# Density and mean nearest-neighbour distance of crystals of two elements

For 10 crystals of two elements I calculated density and mean nearest-neighbour distance with vdW-DF-C09. The runs were done in SIESTA 5.4.2, and the results are in the table. Mean atomic mass is fixed by composition and is listed for reference, not as a result.

| crystal | density (g/cm³) | mean nearest-neighbour distance (Å) | mean atomic mass (u) |
|---|---|---|---|
| SnS2 (CdI2 type) | 4.498 | 2.605 | 61 |
| LaZn (CsCl type) | 6.818 | 3.185 | 102 |
| ZrO2 (I4_1/amd) | 4.765 | 2.073 | 41 |
| Zn7Ag (P-6m2) | 8.548 | 2.659 | 71 |
| AlPt (P2_13) | 12.563 | 2.611 | 111 |
| ZnO (P4_2/mnm) | 5.518 | 1.935 | 41 |
| InTe (I4/mcm) | 6.376 | 3.034 | 121 |
| Sb2S3 (C2/m) | 4.883 | 2.574 | 68 |
| BiSe (P-3m1) | 8.058 | 2.954 | 144 |
| Ta3Sn (Pm-3n) | 14.954 | 2.716 | 165 |

Mean nearest-neighbour distance ranges from 1.935 Å for ZnO to 3.185 Å for LaZn. Crystals with a higher mean atomic mass tend to have a larger mean nearest-neighbour distance as well, though not without exceptions. Ta3Sn and LaZn do not fit the tendency. The mean atomic mass of Ta3Sn is higher (165 u against 102 u), while its mean nearest-neighbour distance is smaller (2.716 Å against 3.185 Å).